### Table: Poisson's ratio, density and Young's modulus for crystals of space group P-1

Here we have 9 crystals of space group P-1. For each one the table gives the Poisson's ratio, density and Young's modulus. These are calculated values, from PET-OMat-S+D3(BJ) runs in UPET 0.3.1.

| crystal | Poisson's ratio | density (g/cm³) | Young's modulus (GPa) |
|---|---|---|---|
| ScAl2Ga2N5 | 0.23 | 5.460 | 360 |
| ZrHf2PtS8 | 0.24 | 6.010 | 73 |
| H2C9S2Br2N2 | 0.24 | 2.493 | 23 |
| C8NCl4 | 0.26 | 2.015 | 17 |
| As2Se3S11 | 0.27 | 3.422 | 31 |
| Bi4Sb2Te3Se4S2 | 0.28 | 7.084 | 46 |
| MgZnBr3Cl | 0.29 | 4.038 | 30 |
| Cd3Br4Cl2 | 0.30 | 4.787 | 23 |
| RbIn2AgBr8 | 0.33 | 4.751 | 23 |

In this set, ScAl2Ga2N5 has the highest Young's modulus: 360 GPa. C8NCl4 lies at the other end, with 17 GPa. There is a trend here. As the density goes up, the Young's modulus tends to go up too. Expect some exceptions. Here is a case that breaks the rule. Cd3Br4Cl2 has a density of 4.787 g/cm³, As2Se3S11 one of 3.422 g/cm³. So the density is higher for Cd3Br4Cl2. Its Young's modulus is 23 GPa, though, and that is lower than 31 GPa for As2Se3S11. Split the table in two. The 3 crystals that contain nitrogen have a mean Young's modulus of 133 GPa. The others have a mean of 38 GPa.